## Fermi velocity, formation energy and maximum zone-centre phonon frequency without LO shift of crystals of space group P4/mmm

All entries are calculated values: the Fermi velocity, formation energy and maximum zone-centre phonon frequency without LO shift of 6 crystals of space group P4/mmm, computed with r2SCAN using VASP.

```
crystal  mean Fermi velocity (×10⁵ m/s)  formation energy (eV/atom)  max. phonon at Γ, no LO shift (cm⁻¹)
VPd                                3.97                       −0.19                                238.66
NiAu2Sn                            5.66                        0.06                                154.74
TiMoCN                             6.07                       −0.77                                564.02
RuW                                6.18                        0.09                                209.79
AlSnTe2                            6.43                       −0.16                                 98.44
Al2Ir                              9.86                       −0.76                                380.22
```

Maximum zone-centre phonon frequency without LO shift and formation energy are negatively correlated in this set: crystals whose maximum zone-centre phonon frequency without LO shift is higher mostly have a lower formation energy. Compared with AlSnTe2, RuW combines a higher maximum zone-centre phonon frequency without LO shift (209.79 cm⁻¹ versus 98.44 cm⁻¹) with a higher formation energy (0.09 eV/atom versus −0.16 eV/atom), contrary to the tendency stated above. The formation energy ranges from −0.77 eV/atom for TiMoCN to 0.09 eV/atom for RuW.